Computed density of states near the Fermi level and maximum atomic spin moment for a set of zinc-doped crystals that contain nickel

The following table lists 7 zinc-doped crystals that contain nickel together with their density of states near the Fermi level and maximum atomic spin moment, values that were obtained from PBE calculations carried out in Quantum ESPRESSO 7.5.

\begin{tabular}{lrrrr}
\hline
crystal & crystal structure & defect & DOS within 0.4 eV of the Fermi level (states/eV per atom) & max. spin moment of an atom (μB) \\
\hline
Al2CoNi & P4/mmm & Zn-doped, cell of 32 atoms & 0.5 & 0.50 \\
CrNiAs & P-62m & Zn-doped, cell of 27 atoms & 0.6 & 3.00 \\
FeNi3 & Cu3Au type & Zn-doped, cell of 32 atoms & 0.8 & 2.94 \\
CoNiCu2 & Cm & Zn-doped, cell of 24 atoms & 0.9 & 1.72 \\
V6Ni16Si7 & Fm-3m & Zn-doped, cell of 29 atoms & 1.0 & 0.92 \\
Ni & fcc & Zn-doped, cell of 27 atoms & 1.5 & 0.71 \\
Ni3Pt & Cu3Au type & Zn-doped, cell of 32 atoms & 1.5 & 0.64 \\
\hline
\end{tabular}

No clear relation between the density of states near the Fermi level and the maximum atomic spin moment emerges from these results.